This page collects calculated values of Young's modulus, transverse speed of sound and Poisson's ratio for 10 crystals that contain niobium. All calculations were carried out in the unnamed code with PBEsol.

| crystal | Young's modulus (GPa) | transverse speed of sound (km/s) | Poisson's ratio |
|---|---|---|---|
| NbRu3Si2 (P4/mmm) | 268.03 | 3.27 | 0.3342 |
| Zr3NbO8 (Pmmm) | 277.91 | 4.04 | 0.3230 |
| TiNbAsC (P4/mmm) | 274.58 | 3.99 | 0.2640 |
| Nb6BiSb (Pm-3) | 209.55 | 2.82 | 0.3063 |
| BaSrTiNbO6 (Pmmm) | 261.99 | 4.15 | 0.2609 |
| Cs3NbO8 (I-42m) | 30.71 | 1.58 | 0.3279 |
| Na2TaNbO6 (R3) | 168.70 | 3.37 | 0.2772 |
| Sc2TaNbRu4 (P4/mmm) | 269.61 | 3.19 | 0.2946 |
| NbIr3 (Cu3Au type) | 548.18 | 3.42 | 0.2359 |
| Ti3NbN4 (Pmmm) | 491.50 | 5.61 | 0.2351 |

A higher Poisson's ratio usually goes with a lower transverse speed of sound in this table. Zr3NbO8 and Na2TaNbO6 run counter to this tendency. Zr3NbO8 has the higher Poisson's ratio of the two, 0.3230 against 0.2772, but a higher transverse speed of sound, 4.04 km/s against 3.37 km/s.

Another exception concerns NbRu3Si2 and Nb6BiSb. Although the Poisson's ratio of NbRu3Si2 (0.3342) is higher than that of Nb6BiSb (0.3063), the transverse speed of sound of NbRu3Si2 (3.27 km/s) is higher than that of Nb6BiSb (2.82 km/s). A mean transverse speed of sound of 4.58 km/s is found for the 3 crystals that contain titanium, against 3.10 km/s for all other entries. The highest transverse speed of sound in the table belongs to Ti3NbN4 (5.61 km/s), and the lowest to Cs3NbO8 (1.58 km/s).